We calculated the Fermi velocity and formation energy of 18 crystals that contain palladium with PBEsol in VASP. The table reports the results. The mean atomic mass is not a result of the calculations. It follows directly from the formula.

| crystal | structure | mean Fermi velocity (×10⁵ m/s) | formation energy (eV/atom) | mean atomic mass (u) |
|---|---|---|---|---|
| Ti2AgPd | Pmm2 | 2.517 | -0.2412 | 77.51 |
| PdPtS2 | P-3m1 | 3.721 | -0.1731 | 91.41 |
| TiAlAgPd | F-43m | 2.411 | -0.3369 | 72.28 |
| CoPd | NiAs type | 3.287 | 0.1126 | 82.68 |
| LuPd2Sn | Heusler | 5.716 | -0.8911 | 126.63 |
| AgPd | WC type | 6.797 | -0.0427 | 107.15 |
| MnCoNiPd | Pmm2 | 2.656 | 0.0361 | 69.75 |
| CoPd | P4/mmm | 3.232 | 0.0867 | 82.68 |
| TiAgPdSi | F-43m | 2.558 | -0.3370 | 72.56 |
| Pd3Sn | Fm-3m | 8.278 | -0.4831 | 109.49 |
| LiCdPdSn | F-43m | 10.201 | -0.4781 | 86.12 |
| TiPd2 | Immm | 3.846 | -0.6450 | 86.90 |
| BaCdCuPd | F-43m | 6.266 | -0.0161 | 104.93 |
| MnPd2As | Heusler | 5.519 | -0.2038 | 85.67 |
| CuPdO2 | R-3m | 3.043 | -0.5033 | 50.49 |
| MnCoPdPt | P4mm | 3.090 | -0.0571 | 103.84 |
| FeCo2Pd | Pmmm | 2.917 | 0.0672 | 70.03 |
| FeNi2Pd | I4/mmm | 2.711 | -0.0319 | 69.91 |

As a rule, a higher Fermi velocity goes with a higher mean atomic mass, though the rule need not hold for every pair. The tendency does not hold for CuPdO2 and Ti2AgPd. Although the Fermi velocity is higher for CuPdO2, at 3.043 ×10⁵ m/s compared with 2.517 ×10⁵ m/s, its mean atomic mass of 50.49 u is lower than the 77.51 u of Ti2AgPd. The Fermi velocity is highest for LiCdPdSn (10.201 ×10⁵ m/s). It is lowest for TiAlAgPd (2.411 ×10⁵ m/s). With a Fermi velocity of 3.043 ×10⁵ m/s, CuPdO2 is close to MnCoPdPt at 3.090 ×10⁵ m/s. Its mean atomic mass of 50.49 u, however, lies well apart from the 103.84 u of MnCoPdPt.